This table collects 10 crystals of two elements. Their density of states near the Fermi level, maximum atomic spin moment and degree of spin polarisation near the Fermi level were calculated with GPAW 26.7.0 at the PW91 level. The geometries going into these calculations come from a prior relaxation with LDA. Unlike the other columns, the mean atomic mass is worked out from the formula alone.

| crystal | DOS within 0.2 eV of the Fermi level (states/eV per atom) | max. spin moment of an atom (μB) | degree of spin polarisation (%) | mean atomic mass (u) |
|---|---|---|---|---|
| Fe4N (Pm-3m) | 1.0 | 2.899 | 14.03 | 47 |
| Fe4P (Pm-3m) | 1.2 | 3.147 | 33.33 | 51 |
| MnSi (P2_13) | 0.7 | 0.913 | 35.01 | 42 |
| Fe4C (Pm-3m) | 1.1 | 2.929 | 50.47 | 47 |
| MnFe (CsCl type) | 1.0 | 1.582 | 55.75 | 55 |
| FeCo (CsCl type) | 0.8 | 2.667 | 60.36 | 57 |
| NiPt (R-3m) | 1.4 | 0.790 | 61.35 | 127 |
| NiPd (R-3m) | 1.5 | 0.823 | 75.09 | 83 |
| FePt (CsCl type) | 1.3 | 2.856 | 79.50 | 125 |
| FePd (CsCl type) | 1.3 | 2.927 | 83.61 | 81 |

Among the crystals in the table, NiPd has the highest density of states near the Fermi level at 1.5 states/eV per atom, and MnSi has the lowest at 0.7 states/eV per atom. On the whole, mean atomic mass and density of states near the Fermi level rise together here: a higher mean atomic mass usually comes with a higher density of states near the Fermi level. The trend does not hold for FeCo and Fe4C. FeCo has a higher mean atomic mass than Fe4C (57 u and 47 u). Its density of states near the Fermi level of 0.8 states/eV per atom is still lower than the 1.1 states/eV per atom of Fe4C.